This table collects the surface energy and band gap of 8 films with (11-20) faces. The values come from PBE calculations carried out in VASP.

```
crystal,crystal structure,film,surface energy (J/m²),band gap (eV)
PdRuSi4(11-20),R-3m,6.0 Å,1.15,0.00
B2SbAs(11-20),P3m1,7.1 Å,0.94,0.75
Ti4CN3(11-20),R-3m,6.0 Å,2.88,0.00
CoPd(11-20),R-3m,5.4 Å,1.66,0.00
TaNb3N4(11-20),P-6m2,4.5 Å,2.43,0.00
RbLaO2(11-20),R-3m,3.8 Å,0.52,2.16
Ni2PtSi6(11-20),P-3m1,5.9 Å,1.14,0.00
AlCu(11-20),R-3m,9.7 Å,1.10,0.00
```

A higher surface energy generally goes with a smaller band gap. Of all entries, Ti4CN3(11-20) has the highest surface energy, at 2.88 J/m². RbLaO2(11-20) has the lowest, at 0.52 J/m².